## Crystals that contain fluorine: band gaps

The table lists band gaps for 11 crystals that contain fluorine, calculated with r2SCAN+rVV10 in the unnamed code. The mean atomic mass is given by the formula rather than calculated.

```json
[
  {"crystal": "CdF2", "structure": "fluorite", "band gap (eV)": 3.77, "mean atomic mass (u)": 50.14},
  {"crystal": "SrF2", "structure": "fluorite", "band gap (eV)": 7.53, "mean atomic mass (u)": 41.87},
  {"crystal": "ScF3", "structure": "R-3c", "band gap (eV)": 7.42, "mean atomic mass (u)": 25.49},
  {"crystal": "CdF2", "structure": "P6_3mc", "band gap (eV)": 3.46, "mean atomic mass (u)": 50.14},
  {"crystal": "K3GaF6", "structure": "Fm-3m", "band gap (eV)": 6.98, "mean atomic mass (u)": 30.10},
  {"crystal": "CaMgF4", "structure": "R-3m", "band gap (eV)": 7.29, "mean atomic mass (u)": 23.40},
  {"crystal": "PbF2", "structure": "fluorite", "band gap (eV)": 4.88, "mean atomic mass (u)": 81.73},
  {"crystal": "SnClF", "structure": "Pnma", "band gap (eV)": 3.61, "mean atomic mass (u)": 57.72},
  {"crystal": "SiF4", "structure": "I-43m", "band gap (eV)": 8.80, "mean atomic mass (u)": 20.82},
  {"crystal": "HgF2", "structure": "fluorite", "band gap (eV)": 1.44, "mean atomic mass (u)": 79.53},
  {"crystal": "ZnF2", "structure": "CdCl2 type", "band gap (eV)": 4.61, "mean atomic mass (u)": 34.46}
]
```

In this table, a higher mean atomic mass usually comes with a smaller band gap. Not every pair fits. Although the mean atomic mass of PbF2 is higher than that of CdF2 (P6_3mc) (81.73 u, 50.14 u), its band gap, 4.88 eV, is larger than the 3.46 eV of CdF2 (P6_3mc). Likewise, SrF2 has a higher mean atomic mass than K3GaF6 (41.87 u vs. 30.10 u), while its band gap is larger (7.53 eV vs. 6.98 eV). The band gap ranges from 1.44 eV for HgF2 to 8.80 eV for SiF4.